Each row of the table is one of 11 crystals of three elements, and the columns give the formation energy and volume per atom. These numbers were not measured but calculated, with HSE06 in the unnamed plane-wave code.

| crystal | formation energy (eV/atom) | volume per atom (Å³) |
|---|---|---|
| AgAsN2 (I-42d) | 0.566 | 12.75 |
| ZrNbV4 (Cm) | 0.013 | 15.56 |
| TiAlAg2 (Cmcm) | −0.010 | 16.72 |
| BeCu3Te4 (P-43m) | −0.146 | 24.38 |
| Al2In3N5 (R3m) | −0.420 | 13.39 |
| PdPtSi2 (Pmc2_1) | −0.726 | 14.78 |
| Lu2BiAs (P4/nmm) | −0.876 | 30.28 |
| ZrTiSi (P-62m) | −0.886 | 17.41 |
| ZrRuSi (Ima2) | −1.115 | 15.63 |
| HfV3N4 (I4/mmm) | −1.129 | 9.35 |
| MnWO4 (P2/c) | −2.161 | 11.61 |

Among these crystals, the volume per atom is largest for Lu2BiAs, where it reaches 30.28 Å³. It is smallest for HfV3N4, at 9.35 Å³. The volume per atom and the formation energy show no clear connection in these results. It is instructive to compare ZrNbV4 with ZrRuSi. Their volume per atom is almost the same (15.56 Å³ and 15.63 Å³), yet the formation energy is 0.013 eV/atom for ZrNbV4 and −1.115 eV/atom for ZrRuSi.